Crystals of two elements: calculated density of states near the Fermi level, density and mean nearest-neighbour distance

For 12 crystals of two elements I calculated the density of states near the Fermi level, density and mean nearest-neighbour distance with LDA, running the calculations in VASP. The results are in the table that follows. Unlike the other columns, the mean atomic mass follows from the formula alone. The volumes here come from LDA, which usually makes them slightly smaller than measured and the densities slightly too high.

\begin{tabular}{lrrrrr}
\hline
crystal & structure & DOS within 0.2 eV of the Fermi level (states/eV per atom) & density (g/cm³) & mean nearest-neighbour distance (Å) & mean atomic mass (u) \\
\hline
TiPt & Pmma & 1.01 & 13.6 & 2.71 & 121 \\
YAg2 & cubic Laves & 0.87 & 8.5 & 2.92 & 102 \\
Co2C & Pnnm & 0.83 & 8.4 & 1.87 & 43 \\
MoB2 & P6/mmm & 0.47 & 7.6 & 1.95 & 39 \\
PtSn2 & Pnnm & 0.46 & 10.7 & 2.66 & 144 \\
ZrBi & P6\_3/mmc & 0.46 & 9.8 & 2.92 & 150 \\
NbSi2 & Cmcm & 0.42 & 5.7 & 2.50 & 50 \\
Al2Co & Cmmm & 0.42 & 5.1 & 2.45 & 38 \\
Al2Ru & antifluorite & 0.40 & 5.3 & 2.50 & 52 \\
CoSb2 & Pnnm & 0.32 & 8.7 & 2.50 & 101 \\
Ta3Ga2 & P4/mbm & 0.31 & 14.3 & 2.53 & 136 \\
MoS2 & R-3m & 0.28 & 5.4 & 2.40 & 53 \\
\hline
\end{tabular}

The highest density in the table belongs to Ta3Ga2, at 14.3 g/cm³, and the lowest to Al2Co, at 5.1 g/cm³. On the whole, the density is higher where the mean atomic mass is higher, though not in every case.

The tendency does not hold for Al2Ru and MoB2. The mean atomic mass of Al2Ru is 52 u and that of MoB2 is 39 u, but the density of Al2Ru, 5.3 g/cm³, is lower than the 7.6 g/cm³ of MoB2. Although the atoms of Al2Ru are heavier than those of MoB2, Al2Ru is less dense. This follows from its larger volume per atom: 16.1 Å³, compared with 8.5 Å³.